We start from a table of 9 crystals of space group Amm2. The columns give the volume per atom, Young's modulus and density, which were obtained from PBEsol calculations run in GPAW. The mean atomic mass listed here follows from the formula and does not depend on the calculations.

```
crystal,mean atomic mass (u),volume per atom (Å³),Young's modulus (GPa),density (g/cm³)
Al4AsP3,34.5,21.103,112.00,2.71
Al4As3P,45.5,22.325,103.79,3.38
Mg2ZnCdSeS3,50.2,22.960,53.16,3.63
Mg2Cd2SeS3,56.1,24.361,46.39,3.82
Si3SnC4,31.4,11.671,345.79,4.46
BaSiO3,42.7,13.128,137.73,5.40
Zn4TeSe3,78.3,23.645,71.54,5.50
Zn3CdO4,46.6,13.352,74.50,5.79
ScNbPb2O6,64.8,13.689,127.02,7.86
```

As a rule, a higher Young's modulus tends to come with a smaller volume per atom in this table, though not in every case. Compare Al4AsP3 and Zn3CdO4. Al4AsP3 has the higher Young's modulus, 112.00 GPa against 74.50 GPa. But its volume per atom, 21.103 Å³, is larger than the 13.352 Å³ of Zn3CdO4. If we pick out the 3 crystals that contain selenium, their mean Young's modulus is 57.03 GPa, compared with 150.14 GPa for the remaining ones. These calculations say nothing about whether each crystal can be made, and a few exist only on paper.